This data set holds 13 films with (111) faces with their work function and density of states near the Fermi level, all calculated with r2SCAN using GPAW.

| crystal | crystal structure | film | work function (eV) | DOS within 0.2 eV of the Fermi level (states/eV per atom) |
|---|---|---|---|---|
| Al2Au(111) | antifluorite | 6.9 Å | 4.4 | 0.6 |
| TiNi3(111) | Cu3Au type | 4.1 Å | 4.8 | 1.2 |
| Cr(111) | bcc | 6.5 Å | 4.3 | 1.3 |
| Ta2V7(111) | – | 8 Å, Ta at the surface | 3.2 | 1.5 |
| HgPt3(111) | Cu3Au type | 11.6 Å | 5.2 | 1.0 |
| Pd(111) | fcc | 4.5 Å | 5.2 | 2.2 |
| TiAl3(111) | Cu3Au type | 6.8 Å | 4.6 | 0.5 |
| Cu3Ag(111) | Cu3Au type | 8.6 Å | 4.7 | 0.3 |
| V(111) | – | 8 Å, V at the surface | 3.7 | 1.6 |
| Ru2P(111) | antifluorite | 15.8 Å | 4.7 | 1.2 |
| YGa3(111) | Cu3Au type | 12.2 Å | 3.9 | 0.3 |
| Rh(111) | fcc | 4.4 Å | 5.2 | 1.7 |
| Al2Cu(111) | antifluorite | 6.6 Å | 4.4 | 0.5 |

In this set, the density of states near the Fermi level did not follow the work function in any clear way.